**Point defects in crystals that contain germanium: change in volume per atom and distance to the site's neighbours**

Calculated change in volume per atom and distance to the site's neighbours (method r2SCAN+D3(BJ)-ATM, code unnamed) are tabulated for 10 point defects in crystals that contain germanium.

```
crystal      crystal structure                      defect  change in volume (%)  mean distance to neighbours (Å)
Sc2GeTe2Se2               Imm2  In-doped, cell of 35 atoms                  1.32                           2.9271
CuGe2As3                    Cc  Al-doped, cell of 36 atoms                 -0.35                           2.4445
ZnCu2GeTe4                 I-4  In-doped, cell of 40 atoms                  0.75                           2.7791
Ge                    P6_3/mmc   P-doped, cell of 32 atoms                  0.08                           2.4250
Li2CdGeSe4               I-42m  In-doped, cell of 40 atoms                  0.88                           2.6367
La2MgGeO6                  R-3  Si-doped, cell of 40 atoms                 -1.40                           1.8052
GeO2                      Pbcn  Cu-doped, cell of 24 atoms                  0.57                           1.9283
MgGeP2                   I-42d  Au-doped, cell of 40 atoms                 -0.76                           2.4417
ZnCu2GeS4               Pmn2_1  In-doped, cell of 32 atoms                  1.78                           2.4435
GeBiTe3                  P-31m  Se-doped, cell of 30 atoms                 -0.85                           2.3742
```

The distance to the site's neighbours follows the change in volume per atom in most cases: a larger change in volume per atom, a larger distance to the site's neighbours. Cu-doped GeO2 and Au-doped MgGeP2 do not follow this: Cu-doped GeO2 has the larger change in volume per atom (0.57 % against -0.76 %), but its distance to the site's neighbours is smaller (1.9283 Å against 2.4417 Å). In-doped ZnCu2GeS4 and In-doped ZnCu2GeTe4 also depart from the trend. The change in volume per atom of In-doped ZnCu2GeS4 is larger, 1.78 % compared with 0.75 %, but its distance to the site's neighbours of 2.4435 Å is smaller than the 2.7791 Å of In-doped ZnCu2GeTe4. The 3 crystals that contain tellurium have a mean distance to the site's neighbours of 2.6935 Å. For the others, the mean is 2.3036 Å.